Crystals of space group P4/nmm that contain fluorine: calculated lattice parameter c and linear thermal expansion coefficient at 300 K

For 11 crystals of space group P4/nmm that contain fluorine I computed lattice parameter c and linear thermal expansion coefficient at 300 K at the PBEsol level in VASP. The table gives the values.

| crystal | c (Å) | linear thermal expansion at 300 K (×10⁻⁶/K) |
|---|---|---|
| SrZnSbF | 9.3328 | 17.4 |
| BaAgSF | 9.1683 | 20.7 |
| CaZnSbF | 9.1202 | 19.2 |
| SrZnAsF | 9.0281 | 16.6 |
| BaCuSF | 8.9519 | 21.5 |
| CaZnAsF | 8.6949 | 17.3 |
| BaIF | 7.9010 | 25.2 |
| PbBrF | 7.5382 | 29.6 |
| SrBrF | 7.2883 | 23.1 |
| PbClF | 7.1852 | 27.9 |
| SrClF | 6.9165 | 21.8 |

Sorting by linear thermal expansion coefficient at 300 K shows a tendency: the crystals with a larger linear thermal expansion coefficient at 300 K mostly have a smaller lattice parameter c. BaAgSF and CaZnAsF are an exception. BaAgSF has the larger linear thermal expansion coefficient at 300 K (20.7 ×10⁻⁶/K against 17.3 ×10⁻⁶/K). Yet its lattice parameter c is larger, at 9.1683 Å against 8.6949 Å. I record a further deviation for PbBrF relative to SrClF: the linear thermal expansion coefficient at 300 K of PbBrF (29.6 ×10⁻⁶/K) is larger than that of SrClF (21.8 ×10⁻⁶/K), whereas the lattice parameter c of PbBrF (7.5382 Å) is larger than that of SrClF (6.9165 Å). I separated the 4 crystals that contain zinc from the rest. Their mean linear thermal expansion coefficient at 300 K is 17.6 ×10⁻⁶/K, that of the rest 24.3 ×10⁻⁶/K.